Table of outward shift of the neighbours, maximum gap near the Fermi level and maximum shift of a host atom for point defects in crystals that contain oxygen

The table below lists the outward shift of the neighbours, maximum gap near the Fermi level and maximum shift of a host atom of 12 point defects in crystals that contain oxygen, all calculated with PBE+D3(BJ) in VASP 6.6.1.

```
crystal,crystal structure,defect,mean outward shift of neighbours (Å),max. gap near the Fermi level (eV),max. shift of a host atom (Å)
Ge2CO2,I-4m2,"Ge-on-C antisite, cell of 25 atoms",0.3,0.362,0.334
WMoO4,P-6m2,"Mo vacancy, cell of 23 atoms",0.1,0.389,0.136
SnPbO2,P4/nmm,"Pb-on-Sn antisite, cell of 32 atoms",0.1,0.535,0.084
ZnAl2SiO6,P-3m1,"Zn vacancy, cell of 39 atoms",0.0,0.547,0.081
MgPbO2,P4mm,"Pb vacancy, cell of 31 atoms",0.6,0.765,1.049
CeZrS2O2,R3m,"S vacancy (next to 3 Ce), cell of 23 atoms",0.0,0.946,0.047
GeSnO4,Cmmm,"Sn-on-Ge antisite, cell of 24 atoms",0.1,1.081,0.124
MgSnO2,P2_1/m,"O vacancy (next to 4 Sn), cell of 31 atoms",-0.1,1.114,0.174
CdH2O2,P-3m1,"H vacancy, cell of 29 atoms",0.0,1.634,0.273
MgAl2SiO6,P-3m1,"Mg-on-Al antisite, cell of 40 atoms",0.1,1.998,0.113
HfO2,CdI2 type,"O vacancy, cell of 26 atoms",0.0,2.775,0.050
Al2AsPO8,P222,"O vacancy (next to 1 Al and 1 As), cell of 23 atoms",0.6,3.608,1.551
```

The maximum gap near the Fermi level spans from 0.362 eV for the Ge-on-C antisite in Ge2CO2 to 3.608 eV for the O vacancy in Al2AsPO8. We see no clear link between the maximum gap near the Fermi level and the outward shift of the neighbours among these crystals. Taking only the 3 crystals that contain aluminium, we get a mean maximum gap near the Fermi level of 2.051 eV. The other crystals give 1.067 eV.